Calculated volume per atom, minimum optical phonon frequency, density and Young's modulus of crystals that contain lithium

The table covers 11 crystals that contain lithium. Its columns give the volume per atom, minimum optical phonon frequency, density and Young's modulus, as calculated with PET-MAD-S 1.6 in UPET 0.3.1.

| crystal | structure | volume per atom (Å³) | min. optical phonon at Γ (cm⁻¹) | density (g/cm³) | Young's modulus (GPa) |
|---|---|---|---|---|---|
| NaLi2F3 | P2/m | 9.6 | −49.3 | 2.7 | 98 |
| Li4MgHg2Ge | R3m | 17.6 | 43.4 | 6.2 | 41 |
| Li2CdSiSe4 | I-4 | 24.3 | 60.3 | 4.0 | 41 |
| Li3BiO4 | Pmn2_1 | 11.9 | 70.7 | 5.1 | 81 |
| LiGaSe2 | I-42d | 23.4 | 73.2 | 4.2 | 47 |
| LiAlS2 | P3m1 | 19.8 | 91.3 | 2.1 | 54 |
| LiGa2 | fluorite | 16.9 | 103.8 | 4.8 | 27 |
| Li2AlInS4 | I-4 | 21.3 | 113.9 | 2.8 | 55 |
| LiGaF4 | P-43m | 12.3 | 138.8 | 3.4 | 57 |
| Li2VSbO6 | R-3 | 9.7 | 150.3 | 4.8 | 262 |
| Li2NbVO6 | R3 | 10.0 | 172.5 | 4.2 | 127 |

Crystals with a larger volume per atom mostly have a lower Young's modulus. The tendency does not hold for LiGaSe2 and LiGa2. The volume per atom of LiGaSe2 is larger: 23.4 Å³ against 16.9 Å³. But its Young's modulus is higher: 47 GPa against 27 GPa.

NaLi2F3 and Li2VSbO6 have nearly the same volume per atom, 9.6 Å³ and 9.7 Å³. Their Young's modulus differs clearly, at 98 GPa and 262 GPa. The Young's modulus of Li2VSbO6 is 262 GPa. This is the highest value in the table. The Young's modulus of LiGa2 is the lowest, at 27 GPa. The table lists imaginary phonon frequencies as negative numbers. A structure with such a frequency is not stable in the form shown.